# Point defects in crystals that contain oxygen: outward shift of the neighbours and maximum shift of a host atom

The table lists the outward shift of the neighbours and maximum shift of a host atom of 14 point defects in crystals that contain oxygen, calculated with MACE-MPA-0 in MACE 0.3.16.

```
crystal	crystal structure	defect	mean outward shift of neighbours (Å)	max. shift of a host atom (Å)
CoPdO2	R-3m	Pd-on-Co antisite, cell of 28 atoms	0.12	0.12
Ir2RuWO8	Cmmm	Ir vacancy, cell of 23 atoms	0.17	0.27
Na2WO4	spinel	W vacancy, cell of 55 atoms	-0.54	0.54
HfTi2VO8	Cmmm	Ti vacancy, cell of 23 atoms	0.19	0.33
Ti3VO8	Pm	Ti vacancy (site 1 of 3), cell of 23 atoms	0.23	0.53
MgZnO2	R3m	Mg-on-Zn antisite, cell of 28 atoms	-0.02	0.02
Ba2CuO3	Immm	O vacancy (next to 2 Cu), cell of 29 atoms	-0.04	0.22
Zn2Al3GaO8	R-3m	O vacancy (next to 3 Al and 1 Zn), cell of 27 atoms	-0.07	0.47
Ga3InO6	Cm	Ga vacancy (site 3 of 3), cell of 29 atoms	0.08	0.22
GaInO3	R32	In-on-Ga antisite, cell of 40 atoms	0.12	0.16
Nb2CO	R-3m	O vacancy, cell of 27 atoms	-0.02	0.09
LuNbO4	P2/c	Nb vacancy, cell of 23 atoms	0.23	0.26
Lu2TaNbO8	P2	Ta-on-Lu antisite (site 1 of 2), cell of 24 atoms	-0.07	0.34
GeSnO4	Pnc2	Sn vacancy, cell of 23 atoms	0.07	0.29
```

Sorting by outward shift of the neighbours does not bring the maximum shift of a host atom into any clear order.